A table of densities of states near the Fermi level for crystals of space group I-4m2

Calculated densities of states near the Fermi level are given for 10 crystals of space group I-4m2, using WC as implemented in FLEUR MaX-R8.1. Before the present calculations, each structure was relaxed with PBE. No calculation enters the mean atomic mass, which is fixed by the formula.

```
crystal	DOS within 0.2 eV of the Fermi level (states/eV per atom)	mean atomic mass (u)
CoPtB2	0.3	68.9
ScCu2IN2	0.3	54.5
GaCu2IN2	0.4	58.6
HfFePdSi2	0.5	79.4
FeCoB2	0.5	34.1
GaPb	0.6	138.5
FeNiB2	0.6	34.0
TiFePdSi2	0.7	53.3
NbAl2Ni	0.9	51.4
SmGa3Pd	2.7	93.2
```

On average, density of states near the Fermi level is 1.3 states/eV per atom for the 3 crystals that contain palladium and 0.5 states/eV per atom for the rest. In this set, mean atomic mass and density of states near the Fermi level appear unrelated.